Below are 7 crystals of space group Imma that contain oxygen. Their density, lattice parameter a and lattice parameter b were calculated with SevenNet-l3i5+D3(BJ). The program was SevenNet 0.13.0.

```
crystal    density (g/cm³)   a (Å)  b (Å)
BaZrPb2O7            7.708  7.4455  7.753
BaZrSn2O7            6.376  7.2511  7.578
LaYI2O2              5.705  5.6928  5.718
BaZrGe2O7            6.124  6.8532  7.299
MgSnO2               4.363  5.4868  5.515
Bi2BrClO2            7.957  5.5354  5.540
BaZrSi2O7            5.560  6.5607  7.123
```

Sort the crystals by lattice parameter a and by lattice parameter b. The two orders are the same, without exception. The lattice parameter a rises steadily in the series BaZrSi2O7 6.5607 Å, BaZrGe2O7 6.8532 Å, BaZrSn2O7 7.2511 Å, BaZrPb2O7 7.4455 Å. Here one element is replaced by heavier members of its group.